Change in volume per atom and substitution energy of point defects in crystals that contain germanium

What follows is a table of 8 point defects in crystals that contain germanium. The change in volume per atom and substitution energy given for each were calculated in UPET with PET-MAD-S 1.6.

\begin{tabular}{lrrrr}
\hline
crystal & crystal structure & defect & change in volume (\%) & substitution energy (eV) \\
\hline
Hf2Ge & I4/mcm & In-doped, cell of 24 atoms & 1.9 & 1.786 \\
Si7Ge4Sn & Cm & Sb-doped, cell of 24 atoms & 2.1 & 0.726 \\
Si5Ge6Sn & P31m & Sb-doped, cell of 36 atoms & 1.5 & 0.543 \\
NaAlGe & P4/nmm & Bi-doped, cell of 24 atoms & 4.1 & 0.426 \\
RhGe & P2\_13 & As-doped, cell of 32 atoms & 0.8 & 0.389 \\
Si15Ge & Cm & P-doped, cell of 48 atoms & -0.4 & 0.102 \\
SiGe2Sn & P-4m2 & In-doped, cell of 32 atoms & -0.2 & 0.021 \\
Sr3Ge2As4 & P2\_1/c & P-doped, cell of 36 atoms & -0.5 & 0.020 \\
\hline
\end{tabular}

The change in volume per atom tends to follow the substitution energy. Crystals whose substitution energy is higher mostly show a larger change in volume per atom, though not in every case. The tendency does not hold for In-doped Hf2Ge and Bi-doped NaAlGe. Here the crystal with the higher substitution energy, In-doped Hf2Ge (1.786 eV against 0.426 eV), has the smaller change in volume per atom: 1.9 % against 4.1 %. The change in volume per atom spans a range from −0.5 % for P-doped Sr3Ge2As4 up to 4.1 % for Bi-doped NaAlGe.